### Computed volume per atom and Fermi velocity of crystals of space group R3m

Calculations with PBE in VASP supplied the volume per atom and Fermi velocity of the 8 crystals of space group R3m shown in the table.

```
crystal   volume per atom (Å³)  mean Fermi velocity (×10⁵ m/s)
AlAuN2                    12.7                             2.8
CdCuO2                    14.2                             1.8
NiAgAsCl                  18.7                             3.2
Cu2PBr                    20.2                             4.3
MgRuSb2                   25.3                             4.0
LuYBiAs                   27.2                             6.6
BaHfBiP                   29.0                             5.0
SnPbSbP                   33.7                             7.0
```

SnPbSbP shows the largest volume per atom in the table (33.7 Å³), while AlAuN2 shows the smallest volume per atom (12.7 Å³). In most pairs of crystals, the one whose volume per atom is larger also has the higher Fermi velocity. CdCuO2 has a larger volume per atom than AlAuN2 (14.2 Å³ against 12.7 Å³), yet its Fermi velocity is lower, at 1.8 ×10⁵ m/s against 2.8 ×10⁵ m/s. Calculations of this kind do not establish whether all of these crystals can be synthesized, and some of them exist only as theoretical structures.